**Calculated degree of spin polarisation near the Fermi level, density of states near the Fermi level and net spin moment per atom for crystals that contain scandium**

The degree of spin polarisation near the Fermi level, density of states near the Fermi level and net spin moment per atom below were calculated for 7 crystals that contain scandium with r2SCAN, using the unnamed code. All crystal structures had been relaxed with another method, PBEsol, before these runs.

| crystal | structure | degree of spin polarisation (%) | DOS within 0.2 eV of the Fermi level (states/eV per atom) | net moment per atom (μB) |
|---|---|---|---|---|
| Sc2AlFeO6 | Fm-3m | 98.8 | 0.337 | 0.10 |
| ScCoH2 | Pmmm | 20.4 | 0.433 | 0.19 |
| ScTiO3 | R-3c | 97.7 | 0.236 | 0.20 |
| ScMnBC | P4mm | 9.2 | 0.351 | 0.63 |
| ScFeBC | P4mm | 40.4 | 0.439 | 0.46 |
| ScCrH2 | Pmmm | 7.5 | 0.288 | 0.59 |
| ScVSn2 | Pmn2_1 | 35.6 | 0.409 | 0.41 |

The net spin moment per atom ranges from 0.10 μB for Sc2AlFeO6 to 0.63 μB for ScMnBC. A larger net spin moment per atom tends to go with a lower degree of spin polarisation near the Fermi level. ScFeBC goes against this: its net spin moment per atom is larger than that of ScCoH2 (0.46 μB against 0.19 μB), yet its degree of spin polarisation near the Fermi level is higher (40.4 % against 20.4 %).